The table below lists the change in volume per atom and density of states near the Fermi level of 7 point defects in crystals that contain zirconium, calculated with PBE in GPAW.

```
crystal     crystal structure                                         defect  change in volume (%)  DOS within 0.4 eV of the Fermi level (states/eV per atom)
ZrNb2C3                 P-3m1                                        8.33% O                 0.016                                                       0.29
Zr2SiGe                P2_1/m                                       12.5% Nb                -1.626                                                       0.35
BaZrAl4Ge4               P2/m                                         25% In                 4.702                                                       0.43
Zr2Si                  I4/mcm                                         25% Ta                -4.842                                                       0.47
ZrHfTa2Si4               Pmm2  25% Nb, +2% biaxial strain in the (001) plane                -0.193                                                       0.48
Zr2N                   rutile                                         25% Nb                -4.275                                                       0.49
Zr5Ge3               P6_3/mcm                                       16.7% Ga                 0.443                                                       0.56
```

The highest density of states near the Fermi level belongs to Zr5Ge3 with 16.7% Ga (0.56 states/eV per atom), the lowest to ZrNb2C3 with 8.33% O (0.29 states/eV per atom). No clear relation between the change in volume per atom and the density of states near the Fermi level is apparent in this table.